This table holds the maximum atomic spin moment and gap between filled and empty levels that I calculated for 13 point defects in crystals that contain oxygen. The calculations were done with TM in VASP 6.6.1. For the structures, I used those obtained earlier by relaxation with r2SCAN.

```
crystal    crystal structure                      defect  max. spin moment of an atom (μB)  gap between filled and empty levels (eV)
SrTiO3                I4/mcm  Re-doped, cell of 40 atoms                             1.857                                       0.1
Bi2SeO2               I4/mmm  Re-doped, cell of 45 atoms                             1.461                                       0.0
CaO                rock salt                    12.5% Ge                             0.712                                       0.0
SnO2                P4_2/mnm  Cr-doped, cell of 24 atoms                             1.943                                       0.5
LiTaO3                   R3c  Fe-doped, cell of 40 atoms                             3.185                                       0.0
PbTiO3                  P4mm   P-doped, cell of 40 atoms                             0.178                                       0.1
LiNbO3                   R3c                    7.14% Te                             0.189                                       0.2
Na2BiSbO4                 C2   N-doped, cell of 32 atoms                             0.248                                       0.5
BaO2                  I4/mmm  Si-doped, cell of 24 atoms                             0.391                                       0.5
Mg2GeO4               spinel  Ag-doped, cell of 56 atoms                             0.415                                       0.0
Y2O3                   P-3m1  Ba-doped, cell of 45 atoms                             0.112                                       0.0
AlAgSiO4                 I-4  Ga-doped, cell of 35 atoms                             0.115                                       0.0
Ti4Bi2O11               C2/m  Ge-doped, cell of 51 atoms                             0.333                                       0.9
```

I see no clear relation between the gap between filled and empty levels and the maximum atomic spin moment in this table. The largest maximum atomic spin moment in the table belongs to Fe-doped LiTaO3 (3.185 μB), the smallest to Ba-doped Y2O3 (0.112 μB).